## A table of lattice parameter a, transverse speed of sound and refractive index for crystals of space group I-42m that contain sulfur

Here we look at 11 crystals of space group I-42m that contain sulfur. For each of them the table gives the lattice parameter a, transverse speed of sound and refractive index, calculated with PBEsol in VASP 6.6.1.

```
crystal,a (Å),transverse speed of sound (km/s),long-wavelength refractive index
Be2GaCuS4,5.046,3.70,2.6
ScGaAg2S4,5.611,1.58,2.7
Sc2CuAgS4,5.714,1.62,2.8
Zn2AlCuS4,5.309,3.01,2.5
Zn2AlAgS4,5.477,2.61,2.5
Zn2GaCuS4,5.324,2.89,2.7
Mg2AlAgS4,5.660,2.55,2.2
RbAg2PS4,6.554,1.82,2.5
Be2AlCuS4,5.022,3.99,2.5
Mg2ZnHgS4,5.665,2.23,2.4
Mg4TeSe2S,6.004,2.14,2.2
```

Crystals with a larger lattice parameter a tend to have a lower transverse speed of sound. We should not read too much into this tendency. For Mg4TeSe2S the lattice parameter a is 6.004 Å and for ScGaAg2S4 it is 5.611 Å, so Mg4TeSe2S has the larger lattice parameter a. Its transverse speed of sound, however, is higher, at 2.14 km/s against 1.58 km/s. The mean transverse speed of sound is 2.04 km/s for the 5 crystals that contain silver, and 2.99 km/s for those that do not.

Calculations of this kind do not tell us whether all of these crystals can actually be made, and some of them exist only on paper.